# Calculated formation energies for crystals of space group R-3m

The formation energies given here for 8 crystals of space group R-3m were obtained by calculation, using PBEsol as implemented in SIESTA 5.4.2. The mean atomic mass depends only on the formula and is listed for reference, not as a calculated result.

```
crystal     formation energy (eV/atom)  mean atomic mass (u)
TiTaAl2Ru4                       -0.74                  85.9
AlAu4                            -0.14                 163.0
Ti3NbN4                          -2.03                  36.6
ZrSi3Ge2N8                       -0.89                  30.9
MgCd4O5                          -1.46                  55.4
Au2C3I                            1.67                  92.8
Rb2Sn2O3                         -1.49                  65.2
AlGaAu6F12                       -1.25                  75.3
```

The highest formation energy in the table belongs to Au2C3I, at 1.67 eV/atom. The lowest belongs to Ti3NbN4, at -2.03 eV/atom. Crystals with a higher mean atomic mass mostly have a higher formation energy as well, though not in every case. Rb2Sn2O3 and ZrSi3Ge2N8 go against this tendency. The mean atomic mass of Rb2Sn2O3 (65.2 u) is higher than that of ZrSi3Ge2N8 (30.9 u), yet its formation energy (-1.49 eV/atom) is lower than the formation energy of ZrSi3Ge2N8 (-0.89 eV/atom). The 3 crystals that contain gold have a mean formation energy of 0.09 eV/atom, and the others one of -1.32 eV/atom.